**Table of distance to the site's neighbours and change in volume per atom for point defects in crystals that contain germanium**

Below are 11 point defects in crystals that contain germanium. For each one the distance to the site's neighbours and change in volume per atom were calculated with GFN1-xTB, using tblite 0.8.0.

```
crystal     crystal structure                                                               defect  mean distance to neighbours (Å)  change in volume (%)
Si7Ge3Sn2                P3m1                                           Ga-doped, cell of 36 atoms                           2.5639                 0.740
Ge3Sn2                     Cm                                                               25% In                           2.7768                -3.407
Si5GeN8                    Cc                                            S-doped, cell of 28 atoms                           2.1831                 4.751
Ge                    diamond                                           Si-doped, cell of 54 atoms                           2.4890                -0.205
SiGe                     Amm2  Ga-doped, −1.2% biaxial strain in the (100) plane, cell of 32 atoms                           2.5094                 0.472
Si6GeSn                 P-42m                                            P-doped, cell of 32 atoms                           2.3905                -1.334
Si3Ge2Sn                 P3m1                                           In-doped, cell of 24 atoms                           2.6752                -1.777
Si3Ge2SnC2               P3m1                                           Sb-doped, cell of 32 atoms                           2.3285                 1.380
GeSn                     Imm2                                                               10% In                           2.7106                -1.661
SiGe2Sn                  P3m1                                           As-doped, cell of 36 atoms                           2.6035                -0.265
Si2Ge                      Cm                                           Ga-doped, cell of 24 atoms                           2.5268                 1.201
```

The distance to the site's neighbours ranges from 2.1831 Å for S-doped Si5GeN8 to 2.7768 Å for Ge3Sn2 with 25% In. Crystals with a larger change in volume per atom mostly have a smaller distance to the site's neighbours. The trend has exceptions. One is Ga-doped Si7Ge3Sn2. Its change in volume per atom is 0.740 %, above the -1.334 % of P-doped Si6GeSn. But its distance to the site's neighbours, 2.5639 Å, is larger than the 2.3905 Å of P-doped Si6GeSn. 8 crystals in the table contain silicon. Their mean distance to the site's neighbours is 2.4726 Å. The other crystals have a mean distance to the site's neighbours of 2.6588 Å.